We calculated the surface energy, maximum atomic spin moment, mean nearest-neighbour distance and density of states near the Fermi level of 8 films that contain aluminium with PBEsol in the unnamed code, and the results are listed below.

| crystal | crystal structure | film | surface energy (J/m²) | max. spin moment of an atom (μB) | mean nearest-neighbour distance (Å) | DOS within 0.2 eV of the Fermi level (states/eV per atom) |
|---|---|---|---|---|---|---|
| Al5FeCu4(010) | C2/m | 4.0 Å | 1.58 | 1.757 | 2.455 | 0.574 |
| YMnAl(100) | P4/nmm | 6.3 Å | 1.46 | 2.383 | 2.566 | 0.786 |
| TiAlAg2(110) | P4/mmm | 8.4 Å | 1.41 | 1.212 | 2.713 | 0.794 |
| VAlCo2(110) | Heusler | 8.0 Å | 2.40 | 0.372 | 2.357 | 0.848 |
| Al4Co3Ni2Ru3(100) | P2/m | 12.1 Å | 2.35 | 0.993 | 2.443 | 1.000 |
| TaAlCo2(110) | Heusler | 4.2 Å | 2.40 | 0.000 | 2.397 | 1.105 |
| AlFe3(111) | Cu3Au type | 6.2 Å | 2.38 | 2.174 | 2.474 | 1.188 |
| Al2GaCo3(110) | P4/mmm | 4.0 Å | 2.30 | 0.741 | 2.458 | 1.498 |

No crystal here goes above the maximum atomic spin moment of YMnAl(100), which is 2.383 μB, or below that of TaAlCo2(110), which is 0.000 μB. The mean nearest-neighbour distance and the maximum atomic spin moment mostly go up together in this table: a larger mean nearest-neighbour distance usually comes with a larger maximum atomic spin moment.

Not every crystal fits, though. TiAlAg2(110) has a larger mean nearest-neighbour distance than AlFe3(111) (2.713 Å against 2.474 Å), yet a smaller maximum atomic spin moment (1.212 μB against 2.174 μB). The mean maximum atomic spin moment is 0.526 μB among the 4 crystals that contain cobalt, compared with 1.881 μB among the rest. With mean nearest-neighbour distance values of 2.455 Å and 2.458 Å, Al5FeCu4(010) and Al2GaCo3(110) are hard to tell apart, but their maximum atomic spin moment of 1.757 μB and 0.741 μB sets them clearly apart.